For each of 8 films with (10-10) faces, the table gives the mean nearest-neighbour distance, surface energy, work function and density of states near the Fermi level as calculated with PBEsol in GPAW 26.7.0.

| crystal | crystal structure | film | mean nearest-neighbour distance (Å) | surface energy (J/m²) | work function (eV) | DOS within 0.2 eV of the Fermi level (states/eV per atom) |
|---|---|---|---|---|---|---|
| Zr(10-10) | hcp | 16.5 Å | 3.10 | 1.82 | 3.9 | 1.204 |
| ScAgGe(10-10) | P-62m | 7.9 Å | 2.66 | 1.46 | 3.9 | 0.528 |
| CuAuSn2(10-10) | P-3m1 | 14.7 Å | 2.64 | 0.82 | 4.3 | 0.439 |
| Ru(10-10) | hcp | 11.6 Å | 2.61 | 3.40 | 4.9 | 1.153 |
| Al2Cu(10-10) | CdI2 type | 12.3 Å | 2.48 | 1.27 | 4.1 | 0.347 |
| NbW2(10-10) | CdI2 type | 3.9 Å | 2.48 | 3.58 | 4.5 | 1.063 |
| AlCo(10-10) | R-3m | 5.4 Å | 2.38 | 1.96 | 4.3 | 0.910 |
| TaVC2(10-10) | R-3m | 3.5 Å | 2.03 | 3.05 | 4.0 | 0.593 |

The highest surface energy belongs to NbW2(10-10) and the lowest surface energy to CuAuSn2(10-10). Where the surface energy is higher, the density of states near the Fermi level is mostly higher too. Compare NbW2(10-10) with Zr(10-10): the surface energy is 3.58 J/m² against 1.82 J/m², so higher for NbW2(10-10), while the density of states near the Fermi level of NbW2(10-10) is lower, 1.063 states/eV per atom against 1.204 states/eV per atom.